Here we have 7 crystals that contain silicon, and for each one the table lists the volume per atom and formation energy, all calculated with PET-OMat-S in UPET 0.3.1.

<table>
<tr><th>crystal</th><th>structure</th><th>volume per atom (Å³)</th><th>formation energy (eV/atom)</th></tr>
<tr><td>Si9GeSn2</td><td>Cm</td><td>22.9</td><td>0.10</td></tr>
<tr><td>Co2SiGe</td><td>P2_1/m</td><td>12.5</td><td>-0.35</td></tr>
<tr><td>CoNi7Si3Ge</td><td>Pm</td><td>11.2</td><td>-0.47</td></tr>
<tr><td>GaCuSi</td><td>half-Heusler</td><td>16.2</td><td>0.11</td></tr>
<tr><td>VPdSiGe</td><td>Pm</td><td>15.2</td><td>-0.32</td></tr>
<tr><td>NiPt2IrSi2</td><td>R-3m</td><td>15.3</td><td>-0.15</td></tr>
<tr><td>Ni6Si5Ge</td><td>Pmm2</td><td>11.8</td><td>-0.40</td></tr>
</table>

Nothing in the table has a volume per atom above that of Si9GeSn2, 22.9 Å³, or below that of CoNi7Si3Ge, 11.2 Å³. There's a trend here: go to a higher formation energy and the volume per atom tends to be larger too. Not every pair fits. With 0.11 eV/atom, GaCuSi has a higher formation energy than Si9GeSn2 (0.10 eV/atom), and still its volume per atom of 16.2 Å³ is smaller than that of Si9GeSn2, 22.9 Å³. Here the calculations say nothing about whether each crystal can be made. Some of them exist only on paper.